Computed defect formation energy, maximum shift of a host atom and maximum gap near the Fermi level in point defects in crystals that contain selenium

For 10 point defects in crystals that contain selenium I calculated the defect formation energy, maximum shift of a host atom and maximum gap near the Fermi level with rVV10, using the unnamed plane-wave code, and the following table sets out the results.

\begin{tabular}{lrrrrr}
\hline
crystal & crystal structure & defect & defect formation energy (eV) & max. shift of a host atom (Å) & max. gap near the Fermi level (eV) \\
\hline
W4Te7Se & Pm & Se-on-Te antisite (site 2 of 7), cell of 24 atoms & -0.7 & 0.05 & 0.69 \\
W4Te3Se5 & Cm & Se-on-Te antisite (site 1 of 3), cell of 24 atoms & -0.7 & 0.05 & 0.86 \\
WMoSe4 & Pmma & Se vacancy (next to 2 Mo and 1 W), cell of 23 atoms & 2.9 & 0.07 & 0.35 \\
WMoTe2Se2 & P-6m2 & Se vacancy, cell of 23 atoms & 3.4 & 0.08 & 0.27 \\
Mo2SeS3 & Pm & S vacancy (site 1 of 3), cell of 35 atoms & 3.1 & 0.09 & 0.45 \\
MoSe2 & R3m & Mo interstitial, cell of 37 atoms & 5.7 & 0.14 & 0.32 \\
WSe2 & P6\_3/mmc & W-on-Se antisite, cell of 24 atoms & 4.8 & 0.16 & 0.42 \\
WMo3Te4Se4 & Imm2 & Se vacancy (next to 1 Mo and 2 W), cell of 23 atoms & 2.9 & 0.19 & 0.46 \\
Ge3SnSe3S & Pm & S-on-Ge antisite (site 2 of 3), cell of 32 atoms & 1.5 & 0.38 & 0.55 \\
Ga4TeSe3 & P3m1 & Ga vacancy (site 4 of 4), cell of 31 atoms & 2.2 & 1.27 & 0.39 \\
\hline
\end{tabular}

The maximum gap near the Fermi level ranges from 0.27 eV for the Se vacancy in WMoTe2Se2 up to 0.86 eV for the Se-on-Te antisite in W4Te3Se5. Where the maximum gap near the Fermi level is larger, the defect formation energy is mostly lower.

I would point to the S vacancy in Mo2SeS3 and the Ga vacancy in Ga4TeSe3 as a case that goes against this. Although the S vacancy in Mo2SeS3 has the larger maximum gap near the Fermi level (0.45 eV, compared with 0.39 eV), its defect formation energy (3.1 eV) is higher than that of the Ga vacancy in Ga4TeSe3 (2.2 eV). Of the crystals in the table, 5 contain molybdenum. Their mean maximum gap near the Fermi level is 0.37 eV, against 0.58 eV for the remaining ones.

I treat all defects as neutral, with energies referred to atoms exchanged with the pure elements.